## Results for crystals that contain copper: mean nearest-neighbour distance and density

This table holds mean nearest-neighbour distance and density for 14 crystals that contain copper. The values come from PBE calculations run in Quantum ESPRESSO 7.5.

```
crystal,structure,mean nearest-neighbour distance (Å),density (g/cm³)
KCuCl2,P4/mmm,2.8776,3.0
In7Cu4Sn,P-43m,2.7582,7.5
In3Cu7,C2,2.6520,8.7
Cu3Pd,Cu3Au type,2.6270,9.6
CdCu2,I4/mmm,2.5911,9.0
Fe2Ni5Cu3,P4/mmm,2.4505,8.6
Li2CuTeS3I,Cm,2.4177,3.7
CuS,Cmcm,2.2026,4.6
Ba2Tl2CuO6,Cmce,2.1520,7.6
NaTiCuN2,P-4m2,2.1325,3.8
CuRhO2,I4_1/amd,2.0883,7.6
TaCuO3,R-3c,2.0145,8.6
Ga2CuO4,spinel,2.0036,5.9
NaCu7O4,C2/m,1.8793,5.3
```

We see no clear relation between the mean nearest-neighbour distance and the density here. The mean nearest-neighbour distance ranges from 1.8793 Å for NaCu7O4 up to 2.8776 Å for KCuCl2.